# A look at crystals that contain titanium through their maximum atomic spin moments

For 11 crystals that contain titanium, we calculated the maximum atomic spin moments with PBE, using VASP. The results are collected in the table that follows. The mean atomic mass was not computed in the calculations but derived from the formula.

```
crystal,mean atomic mass (u),max. spin moment of an atom (μB)
TiV2Ni3 (P-3),54.3,0.00
Ti2Ta2Ni2B (I-4m2),83.7,0.00
TiCoP (Pnma),45.9,0.00
Ti2O3 (P-31c),28.7,0.29
Ti3Be2FeC (Fd-3m),32.8,0.59
Ti2Ag (P6_3/mmc),67.9,0.77
HfTi2VS8 (Pmmm),48.5,1.09
TiRuPb2O6 (Fm-3m),65.9,1.36
Ca2TiRuO6 (Fm-3m),32.5,1.37
Zr2TiCrN4 (P2/m),42.3,2.06
TiNb2Mn3P6 (P-31m),48.7,2.23
```

There is no evident pattern connecting the maximum atomic spin moment with the mean atomic mass among these crystals. Although TiRuPb2O6 and Ca2TiRuO6 share almost the same maximum atomic spin moment, 1.36 μB and 1.37 μB, the mean atomic mass of TiRuPb2O6 is 65.9 u and that of Ca2TiRuO6 is 32.5 u.